This table holds calculated values for 9 point defects in crystals that contain ruthenium. It gives their distance to the site's neighbours and change in volume per atom. SevenNet-l3i5 in SevenNet was used.

<table>
<tr><th>crystal</th><th>crystal structure</th><th>defect</th><th>mean distance to neighbours (Å)</th><th>change in volume (%)</th></tr>
<tr><td>PaInRu2</td><td>I4/mmm</td><td>12.5% Sn, −0.8% biaxial strain in the (001) plane</td><td>2.9436</td><td>0.184</td></tr>
<tr><td>NbRu3</td><td>P4/mmm</td><td>4.17% Cu, −1.6% biaxial strain in the (001) plane</td><td>2.7104</td><td>-0.635</td></tr>
<tr><td>ZrRuAs</td><td>P-62m</td><td>Nb-doped, cell of 27 atoms</td><td>3.0537</td><td>-0.772</td></tr>
<tr><td>Co3Ru</td><td>P6_3/mmc</td><td>Pd-doped, cell of 24 atoms</td><td>2.5988</td><td>0.995</td></tr>
<tr><td>ThRu2B2</td><td>Fddd</td><td>25% Fe</td><td>2.0130</td><td>-3.626</td></tr>
<tr><td>RhRu3</td><td>P-6m2</td><td>3.7% Au, −0.5% biaxial strain in the (0001) plane</td><td>2.7415</td><td>0.664</td></tr>
<tr><td>AlRu</td><td>CsCl type</td><td>Cd-doped, cell of 32 atoms</td><td>2.7085</td><td>1.906</td></tr>
<tr><td>Ta2NbRu3</td><td>P4/mmm</td><td>Mn-doped, cell of 24 atoms</td><td>2.9353</td><td>-1.217</td></tr>
<tr><td>FeNi4Ru3</td><td>R-3m</td><td>6.25% Co</td><td>2.5684</td><td>0.120</td></tr>
</table>

The change in volume per atom is largest for Cd-doped AlRu (1.906 %) and smallest for ThRu2B2 with 25% Fe (-3.626 %). No clear tendency connects the change in volume per atom with the distance to the site's neighbours in these crystals.